The table lists the lattice parameter a, Debye temperature and elastic constant C44 of 6 crystals of space group P2_13, calculated with MACE-MPA-0 in MACE 0.3.16.

```
crystal   a (Å)  elastic Debye temperature (K)  C44 (GPa)
PdSnSe   6.4023                         217.14         24
ZrTeO    5.9807                         276.46         61
NiSnSe   6.0989                         280.71         37
FeSi     4.4132                         660.66        124
SnSO     5.7649                         180.71          5
ZrSO     5.7265                         433.18         55
```

With 660.66 K, the Debye temperature of FeSi is the highest in the table. The Debye temperature of SnSO, 180.71 K, is the lowest. On the whole, the elastic constant C44 and the Debye temperature rise together: where the elastic constant C44 is higher, the Debye temperature is mostly higher too.

An exception can be seen in ZrTeO and NiSnSe. With an elastic constant C44 of 61 GPa against 37 GPa, ZrTeO has the higher elastic constant C44, and still its Debye temperature is lower: 276.46 K against 280.71 K for NiSnSe. A mean Debye temperature of 226.19 K is found for the 3 crystals that contain tin, against 456.77 K for the remaining ones.